For 6 crystals of space group F-43m I computed effective electron mass, band gap and volume per atom at the PBE+D3(BJ) level in CP2K. The table gives the values.

```
crystal     electron mass (mₑ)  band gap (eV)  volume per atom (Å³)
BaCaMgTeO6                 0.3            1.7                 13.07
BaSrMgTeO6                 0.3            1.6                 13.36
CsRbGeF6                   0.7            6.0                 19.59
ZnSO4                      0.5            4.0                 20.41
Lu4MgHgS8                  0.2            0.8                 23.57
HgSO4                      0.4            1.3                 25.93
```

The largest band gap in the table belongs to CsRbGeF6 (6.0 eV), the smallest to Lu4MgHgS8 (0.8 eV). The band gap and the effective electron mass tend to rise together: a larger band gap usually comes with a larger effective electron mass. This does not hold for BaCaMgTeO6 and HgSO4. Although BaCaMgTeO6 has the larger band gap (1.7 eV against 1.3 eV), its effective electron mass of 0.3 mₑ is smaller than that of HgSO4, 0.4 mₑ. The mean band gap is 1.4 eV for the 3 crystals that contain magnesium and 3.8 eV for those that do not.